Crystals of space group Cc that contain oxygen: mean nearest-neighbour distance and density

For 13 crystals of space group Cc that contain oxygen, the following table gives the mean nearest-neighbour distance and density as calculated with MACE-MPA-0 in MACE. We did not calculate the mean atomic mass. It is simply worked out from the chemical formula.

```
crystal   mean nearest-neighbour distance (Å)  density (g/cm³)  mean atomic mass (u)
CO2                                    1.3977              2.9                    15
SiO2                                   1.6212              2.1                    20
ScAlO3                                 1.8216              2.7                    24
TiSiN2O                                1.7193              2.8                    24
InP3O9                                 1.5713              3.2                    27
ZrSiN2O                                1.7383              3.5                    33
GeO2                                   1.7598              3.4                    35
SiGeP2O                                1.9442              3.0                    36
YNbZn2O6                               1.9817              5.0                    41
ScInO3                                 2.1098              5.6                    42
GeSnO4                                 1.8283              3.0                    43
HfSiN2O                                1.7317              5.5                    50
Hf2N2O                                 2.0571             10.6                    80
```

If you sort the crystals by density, the mean atomic mass generally climbs along with it, if not at every single step. Not all crystals follow this pattern. The density is higher for ZrSiN2O (3.5 g/cm³) than for GeSnO4 (3.0 g/cm³), whereas the mean atomic mass of ZrSiN2O (33 u) is lower than that of GeSnO4 (43 u). For GeSnO4, the volume per atom is 23.44 Å³, while for ZrSiN2O it is 15.63 Å³. That difference explains why GeSnO4 is less dense than ZrSiN2O despite its heavier atoms, since density is the mean atomic mass divided by the volume per atom. CO2 and ScAlO3 also go against the trend: CO2 has the higher density (2.9 g/cm³ against 2.7 g/cm³), yet its mean atomic mass of 15 u is lower than the 24 u of ScAlO3. The heavier atoms of ScAlO3 would suggest a higher density, yet it is less dense than CO2. The explanation lies in the volume per atom: 14.90 Å³ for ScAlO3 and 8.32 Å³ for CO2. As density is mean atomic mass over volume per atom, the larger volume decides the outcome. The density ranges from 2.1 g/cm³ for SiO2 up to 10.6 g/cm³ for Hf2N2O.